Results for mean nearest-neighbour distance and band gap of crystals that contain hafnium

The following table gives the calculated mean nearest-neighbour distance and band gap of 10 crystals that contain hafnium. The calculations were carried out with r2SCAN in VASP 6.6.1.

```
crystal,mean nearest-neighbour distance (Å),band gap (eV)
Hf2TiMoC4 (C2/m),2.2188,0.00
HfTaGe2 (P4/mmm),2.6495,0.00
Hf3Ta3Al2C4 (P3m1),2.3340,0.00
HfTiIr2Si4 (Pm),2.4154,0.00
HfPt2SnS8 (C2/c),2.4294,1.09
HfTa3Si2Ge2 (Pm),2.5674,0.00
HfSiGeSnO8 (I-4),1.7819,3.42
Ba2HfGeO6 (P4/mmm),2.1381,2.15
Hf2SnPb3O9 (Cm),2.1131,3.51
ZrHfS4 (I-4m2),2.5224,0.75
```

The 3 crystals that contain oxygen have a mean band gap of 3.03 eV, while the mean for the remaining crystals is 0.26 eV. A tendency is seen for the mean nearest-neighbour distance to decrease as the band gap increases: crystals with a larger band gap mostly show a smaller mean nearest-neighbour distance. An exception is provided by HfPt2SnS8 and Hf2TiMoC4. The band gap is larger for HfPt2SnS8, at 1.09 eV compared with 0.00 eV, yet the mean nearest-neighbour distance of HfPt2SnS8 is larger, at 2.4294 Å compared with 2.2188 Å.